Below are calculated values of net spin moments per atom for 12 crystals that contain vanadium. The calculations used HSEsol in the unnamed code. PBEsol was used for the preceding structure relaxation. The mean atomic mass needs no calculation. The formula fixes it.

\begin{tabular}{lrrr}
\hline
crystal & structure & net moment per atom (μB) & mean atomic mass (u) \\
\hline
Nb4VS8 & P6\_3/mmc & 0.154 & 52 \\
HfVO4 & Pmc2\_1 & 0.167 & 49 \\
TiVO4 & Pmc2\_1 & 0.167 & 27 \\
BiVO4 & P4/mmm & 0.218 & 54 \\
VGaCu2Se4 & I-4 & 0.250 & 70 \\
Nb2VMoO8 & Cmm2 & 0.250 & 38 \\
NbV3S8 & C2/m & 0.323 & 42 \\
NbVO4 & Cmmm & 0.333 & 35 \\
NbVO4 & P2\_1/c & 0.333 & 35 \\
NbV3O8 & C2/m & 0.333 & 31 \\
VBO3 & R-3c & 0.400 & 22 \\
LiVMnO4 & Cmcm & 0.714 & 25 \\
\hline
\end{tabular}

Crystals with a higher mean atomic mass mostly have a smaller net spin moment per atom. The tendency has exceptions. NbV3S8 has a higher mean atomic mass than TiVO4, at 42 u against 27 u. Yet its net spin moment per atom is larger, at 0.323 μB against 0.167 μB. VGaCu2Se4 and HfVO4 form a further exception. VGaCu2Se4 has the higher mean atomic mass, 70 u against 49 u, yet its net spin moment per atom is larger, 0.250 μB against 0.167 μB. The net spin moment per atom ranges from 0.154 μB for Nb4VS8 to 0.714 μB for LiVMnO4. These results do not settle whether each crystal can be made. Some are purely theoretical.